I computed the band gap and volume per atom for 18 crystals that contain scandium with PBEsol, using VASP, and collect the results in the following table. I did not calculate the mean atomic mass. It is fixed by the chemical formula alone.

```
crystal     structure  band gap (eV)  mean atomic mass (u)  volume per atom (Å³)
Sc2B2SbP3        Fmm2           0.00                    41                  18.1
ScTi3N4          Cmmm           0.00                    31                   9.7
LaSc6InN8        C2/m           0.00                    40                  12.3
ScTiInC         P-6m2           0.00                    55                  16.2
Y3Sc3FeSb2       Amm2           0.00                    78                  23.5
ScZnAlC2        P-4m2           0.52                    32                  13.2
Sc2CoSn        P4/mmm           0.00                    67                  18.3
LaScO3          P-3m1           2.91                    46                  13.4
Sc2Ga2InN5       C2/m           1.87                    41                  10.8
ScTaPb2O6        Imm2           2.70                    74                  13.6
BaSrScTaO6   P4_2/mmc           3.06                    55                  13.5
MgSc2O4        I4/mmm           2.46                    25                  10.7
KScIrO4          I4mm           0.00                    49                  12.4
Sc5ZrGaTe2       Amm2           0.00                    71                  21.7
Sc2Ru2AsP         P-6           0.00                    66                  15.3
ScAl2InN4        Aem2           2.30                    34                  12.5
Mg4ScAlO7    P6_3/mmc           3.40                    22                  11.3
LuScV2O8        I-4m2           2.71                    37                  12.2
```

I find the largest volume per atom for Y3Sc3FeSb2 (23.5 Å³) and the smallest for ScTi3N4 (9.7 Å³). Crystals with a higher mean atomic mass mostly have a larger volume per atom as well.

The tendency does not hold for Sc2Ga2InN5 and ScZnAlC2: although the mean atomic mass of Sc2Ga2InN5 (41 u) is higher than that of ScZnAlC2 (32 u), the volume per atom of Sc2Ga2InN5 (10.8 Å³) is smaller than that of ScZnAlC2 (13.2 Å³). The same happens for BaSrScTaO6 and Sc2B2SbP3. Of the two, BaSrScTaO6 has the higher mean atomic mass (55 u, compared with 41 u for Sc2B2SbP3), and still its volume per atom, 13.5 Å³, is smaller than the 18.1 Å³ I get for Sc2B2SbP3. I average the volume per atom separately: 11.3 Å³ for the 4 crystals that contain nitrogen, and 15.2 Å³ for the rest. Measured band gaps are usually larger than those calculated with PBEsol.